The table below lists heat capacity at 300 K, formation energy, mean nearest-neighbour distance and elastic constant C12 for 14 crystals of two elements, calculated with PBEsol in VASP 6.6.1.

| crystal | isobaric heat capacity at 300 K (J/(K·mol of atoms)) | formation energy (eV/atom) | mean nearest-neighbour distance (Å) | C12 (GPa) |
|---|---|---|---|---|
| ReB2 (P6_3/mmc) | 15.7 | -0.451 | 1.95 | 173 |
| Be5Co (F-43m) | 17.3 | -0.194 | 2.14 | 67 |
| AlPt (P2_13) | 23.2 | -1.058 | 2.60 | 145 |
| Al2Cu (I4/mcm) | 23.6 | -0.176 | 2.51 | 77 |
| YNi2 (cubic Laves) | 24.5 | -0.439 | 2.64 | 106 |
| HgTe (zinc blende) | 24.6 | -0.145 | 2.82 | 37 |
| AlAg (WC type) | 24.7 | -0.082 | 2.76 | 82 |
| CuPt (WC type) | 24.8 | -0.132 | 2.65 | 174 |
| SrTe (rock salt) | 25.0 | -1.735 | 3.31 | 10 |
| AgRu3 (P4/mmm) | 25.2 | 0.362 | 2.64 | 131 |
| HfCd (P4/nmm) | 25.3 | -0.106 | 3.04 | 38 |
| AgAu (P4/mmm) | 25.4 | -0.065 | 2.85 | 101 |
| CdSe (NiAs type) | 25.5 | -0.437 | 2.83 | 60 |
| PdPt (P4/mmm) | 25.6 | -0.033 | 2.75 | 166 |

The highest heat capacity at 300 K in the table belongs to PdPt (25.6 J/(K·mol of atoms)), the lowest to ReB2 (15.7 J/(K·mol of atoms)). There is a positive tendency between mean nearest-neighbour distance and heat capacity at 300 K. Where the mean nearest-neighbour distance is larger, the heat capacity at 300 K is mostly higher too. SrTe goes against this: its mean nearest-neighbour distance is larger than that of PdPt (3.31 Å against 2.75 Å), yet its heat capacity at 300 K is lower (25.0 J/(K·mol of atoms) against 25.6 J/(K·mol of atoms)).